# Lattice parameter a, formation energy and minimum direct gap of crystals of space group P4/nmm that contain bromine

Listed below are 8 crystals of space group P4/nmm that contain bromine with their lattice parameter a, formation energy and minimum direct gap, all calculated with PBE using Quantum ESPRESSO.

```
crystal  a (Å)  formation energy (eV/atom)  minimum direct gap (eV)
Ag2BrCl   4.08                     −0.4187                    2.134
BaBrCl    4.93                     −2.4654                    4.407
SrIBr     5.50                     −2.0057                    3.268
SnIBr     5.39                     −0.6555                    1.675
PbIBr     5.46                     −0.8308                    1.844
Ag2HBr    3.72                     −0.0092                    1.255
Ag2IBr    4.28                     −0.3326                    2.335
SnBrCl    5.06                     −0.8995                    2.706
```

Among these crystals, the lattice parameter a is largest for SrIBr (5.50 Å) and smallest for Ag2HBr (3.72 Å). A larger lattice parameter a mostly goes with a lower formation energy in this table. The tendency does not hold for PbIBr and BaBrCl. Although PbIBr has a larger lattice parameter a, 5.46 Å against 4.93 Å, its formation energy of −0.8308 eV/atom is higher than the −2.4654 eV/atom of BaBrCl.